For 10 crystals that contain selenium, the table gives bulk modulus, longitudinal speed of sound, elastic constant C13 and volume per atom. Everything in it was computed with MACE-MPA-0 in MACE.

| crystal | structure | bulk modulus (GPa) | longitudinal speed of sound (km/s) | C13 (GPa) | volume per atom (Å³) |
|---|---|---|---|---|---|
| BaSnSeO2 | P4/mmm | 74.5 | 4.707 | 26.3 | 20.57 |
| MnGe3TeSe3 | P4/mmm | 61.4 | 4.287 | 22.2 | 23.04 |
| MgZnSe2 | R3m | 50.9 | 4.413 | 30.3 | 25.47 |
| CdPbSe2 | R-3m | 49.4 | 3.183 | 36.5 | 26.65 |
| Zn4CdHg3Se8 | R3m | 46.1 | 3.329 | 30.2 | 27.08 |
| MgSe | wurtzite | 47.9 | 4.761 | 32.8 | 27.12 |
| ZnCd2Se3 | P3m1 | 43.6 | 3.498 | 28.4 | 27.97 |
| Mg3Hg2Se5 | I-4m2 | 41.2 | 3.506 | 35.5 | 28.70 |
| Mg4Te3Se | P-4m2 | 39.3 | 3.990 | 33.3 | 32.29 |
| Cd4Te2SeS | R3m | 38.2 | 3.260 | 24.9 | 32.47 |

The bulk modulus ranges from 38.2 GPa for Cd4Te2SeS up to 74.5 GPa for BaSnSeO2. There is a general tendency for the volume per atom to be smaller where the bulk modulus is higher, with some exceptions. MgSe and Zn4CdHg3Se8 go against it. The bulk modulus of MgSe is higher than that of Zn4CdHg3Se8 (47.9 GPa and 46.1 GPa), but the volume per atom of MgSe is larger: 27.12 Å³ compared with 27.08 Å³.